Mean nearest-neighbour distance, surface energy and work function of films with (010) faces

Calculated with PBEsol in VASP 6.6.1: mean nearest-neighbour distance, surface energy and work function for 10 films with (010) faces.

| crystal | crystal structure | film | mean nearest-neighbour distance (Å) | surface energy (J/m²) | work function (eV) |
|---|---|---|---|---|---|
| NiPtGe2(010) | Pmc2_1 | 11.9 Å | 2.392 | 1.9 | 4.77 |
| GaIn2Sb2As(010) | Imm2 | 8.6 Å | 2.761 | 0.4 | 4.55 |
| Ti2TaMo3(010) | Cmmm | 4.6 Å | 2.566 | 2.6 | 4.67 |
| VWSi3Ge(010) | Amm2 | 9.0 Å | 2.526 | 2.3 | 4.36 |
| HfNi(010) | Cmcm | 4.9 Å | 2.574 | 1.9 | 3.81 |
| PtTeSe(010) | P2_1/m | 5.9 Å | 2.504 | 0.9 | 5.14 |
| Ti2SiGe(010) | Cmmm | 6.5 Å | 2.613 | 1.2 | 3.68 |
| NbPt2(010) | Immm | 7.9 Å | 2.733 | 3.0 | 4.71 |
| ZrMoP2(010) | Imm2 | 6.8 Å | 2.487 | 2.1 | 4.56 |
| NiSi(010) | Pmmn | 16.4 Å | 2.318 | 1.9 | 4.92 |

No clear relation between mean nearest-neighbour distance and surface energy shows in this table. Surface energy is highest for NbPt2(010) (3.0 J/m²) and lowest for GaIn2Sb2As(010) (0.4 J/m²). PtTeSe(010) and ZrMoP2(010) differ little in mean nearest-neighbour distance, 2.504 Å against 2.487 Å, yet clearly in surface energy, 0.9 J/m² against 2.1 J/m².